# On the minimum direct gap and effective electron mass of crystals that contain oxygen

For 21 crystals that contain oxygen, the minimum direct gap and effective electron mass were calculated with PBE+D3 in CP2K, and the results are collected in the following table. The structures used here had previously been relaxed with PBEsol. The mean atomic mass is included for comparison. It is obtained from the formula rather than from the calculations.

```
crystal,structure,minimum direct gap (eV),mean atomic mass (u),electron mass (mₑ)
Zn3CdO4,Cm,0.4,47,0.087
Sr2Ga2HgO6,R-3m,0.7,56,0.217
SiTeO4,Cmmm,1.0,37,0.979
Cd3SiO5,P4/nmm,1.0,49,0.246
MgZn5O6,P31m,1.2,37,0.192
AlInCu2O4,P-3m1,1.4,42,0.545
Ga2HgPb2O6,R-3m,1.4,77,0.353
Cs6CuAuO2,P-6m2,1.5,109,0.471
KLaSn2O6,P4/mmm,1.8,51,0.195
GaInO3,R3c,1.8,47,0.184
AlGaIn2O6,P-6m2,2.2,42,0.236
MgZnO2,C2/m,2.4,30,0.271
Li8PbO6,R-3,2.7,24,0.676
Ga2O3,R-3c,2.9,37,0.226
SnSiO4,C222_1,3.1,35,0.550
Si3SnO8,R3m,3.2,28,0.699
Na2GeO3,Cmc2_1,3.4,28,0.427
ZnSiO3,R32,3.6,28,0.319
LaAlO3,Imma,3.8,43,0.523
Li2GeO3,Cmc2_1,3.9,22,0.531
SiCO4,C222_1,6.5,17,0.573
```

The largest minimum direct gap in the table is found for SiCO4 (6.5 eV), and the smallest minimum direct gap for Zn3CdO4 (0.4 eV). As a rule, though not without exceptions, the crystals with the larger minimum direct gaps are those with the lower mean atomic masses. Comparison of LaAlO3 with MgZnO2 shows a departure from this pattern. The minimum direct gap of LaAlO3 is larger (3.8 eV compared with 2.4 eV), whereas its mean atomic mass is higher (43 u compared with 30 u).